Listed below are the maximum gap near the Fermi level and substitution energy of 14 oxygen-doped crystals. All values are calculated, with PBEsol as the method and the unnamed code as the program.

```
crystal     crystal structure                     defect  max. gap near the Fermi level (eV)  substitution energy (eV)
CaF2                 fluorite  O-doped, cell of 48 atoms                               5.881                       4.6
MgF2                   rutile  O-doped, cell of 24 atoms                               4.814                       4.1
Si3N4                  P6_3/m  O-doped, cell of 28 atoms                               3.544                       1.0
AlN               zinc blende  O-doped, cell of 54 atoms                               3.151                      -0.9
Al4GaInN6                  Cm  O-doped, cell of 48 atoms                               2.021                      -0.7
ZnAg2SiS4                  Pc  O-doped, cell of 32 atoms                               1.624                      -1.6
Sc2GaIn2N5                 Cm  O-doped, cell of 30 atoms                               1.526                      -1.8
Al2InN3                    Cm  O-doped, cell of 36 atoms                               1.480                      -1.7
CdSiN2                 Pna2_1  O-doped, cell of 32 atoms                               1.354                      -1.3
Al3GaIn2N6                 Cm  O-doped, cell of 36 atoms                               1.242                      -1.4
Sc3Ga2InN6               P3m1  O-doped, cell of 48 atoms                               1.022                      -2.6
Hf3Ge3N8                 Imm2  O-doped, cell of 28 atoms                               0.696                      -2.4
Sc3InN4                P4/mmm  O-doped, cell of 32 atoms                               0.295                      -2.8
Y3AlN4                   R-3m  O-doped, cell of 32 atoms                               0.292                      -3.2
```

Among all entries, the maximum gap near the Fermi level is largest for O-doped CaF2, with 5.881 eV, and smallest for O-doped Y3AlN4, with 0.292 eV. Crystals with a higher substitution energy tend to have a larger maximum gap near the Fermi level as well, although the relation is not strict.

This does not hold for O-doped Al3GaIn2N6 and O-doped Sc2GaIn2N5. The substitution energy is -1.4 eV for O-doped Al3GaIn2N6 and -1.8 eV for O-doped Sc2GaIn2N5, while the maximum gap near the Fermi level is 1.242 eV and 1.526 eV, so the maximum gap near the Fermi level of O-doped Al3GaIn2N6 is smaller. Taking separately the 11 crystals that contain nitrogen, one obtains a mean maximum gap near the Fermi level of 1.511 eV. The other crystals give a mean of 4.106 eV.

The defects treated here are neutral. The energies correspond to atoms exchanged with the pure elements.